### Calculated formation energy, static permittivity and electronic permittivity for crystals that contain arsenic

Listed here are the formation energy, static permittivity and electronic permittivity of 6 crystals that contain arsenic. All values were obtained from r2SCAN calculations run in the unnamed code.

<table>
<tr><th>crystal</th><th>structure</th><th>formation energy (eV/atom)</th><th>static relative permittivity</th><th>electronic relative permittivity</th></tr>
<tr><td>Ga3AsP2O12</td><td>C2</td><td>−2.09</td><td>5.7</td><td>2.7</td></tr>
<tr><td>Al4GaAsP4</td><td>R3m</td><td>−0.67</td><td>10.0</td><td>7.9</td></tr>
<tr><td>SrAs2O6</td><td>P-31m</td><td>−1.94</td><td>9.6</td><td>3.3</td></tr>
<tr><td>Al2Ga2AsP3</td><td>Cm</td><td>−0.61</td><td>10.8</td><td>8.7</td></tr>
<tr><td>Ga3As2P</td><td>I-4m2</td><td>−0.47</td><td>12.7</td><td>10.7</td></tr>
<tr><td>B2AsN</td><td>Cm</td><td>−0.15</td><td>9.7</td><td>7.8</td></tr>
</table>

A higher electronic permittivity mostly goes together with a higher formation energy in this table. An exception is found for Al2Ga2AsP3 and B2AsN: Al2Ga2AsP3 has the higher electronic permittivity of the two (8.7 against 7.8), yet its formation energy is lower (−0.61 eV/atom against −0.15 eV/atom). In terms of formation energy, B2AsN comes out on top with −0.15 eV/atom, and Ga3AsP2O12 at the bottom with −2.09 eV/atom. These results say nothing about whether all the crystals can be produced. Some of them are purely hypothetical.